### Computed elastic constant C12, shear modulus, elastic constant C44 and elastic constant C13 for a set of crystals that contain cobalt

This memo collects calculated elastic constant C12, shear modulus, elastic constant C44 and elastic constant C13 for 8 crystals that contain cobalt. The calculations were run with PBE in VASP.

| crystal | structure | C12 (GPa) | shear modulus (GPa) | C44 (GPa) | C13 (GPa) |
|---|---|---|---|---|---|
| GaFe2Co | P4/mmm | 179 | 61.26 | 97.08 | 141 |
| Fe3Co2Ni | P4/mmm | 179 | 56.27 | 113.37 | 168 |
| Co3IrSi4 | R3 | 160 | 96.62 | 95.24 | 156 |
| TaAlCo2 | P4/mmm | 148 | 90.22 | 115.01 | 149 |
| AlGaCoRu | P4mm | 131 | 99.38 | 114.69 | 140 |
| TiNbAl5Co | P4/mmm | 126 | 76.77 | 89.47 | 70 |
| MgCoO2 | P3m1 | 108 | 38.58 | 34.00 | 90 |
| Co2RhRu | P4/mmm | 104 | 133.24 | 181.08 | 179 |

In most cases, a higher shear modulus goes together with a higher elastic constant C44. One exception: Co3IrSi4 has a higher shear modulus than Fe3Co2Ni (96.62 GPa against 56.27 GPa), while the elastic constant C44 of Co3IrSi4 is lower (95.24 GPa against 113.37 GPa). The highest shear modulus in the table belongs to Co2RhRu (133.24 GPa), and the lowest belongs to MgCoO2 (38.58 GPa).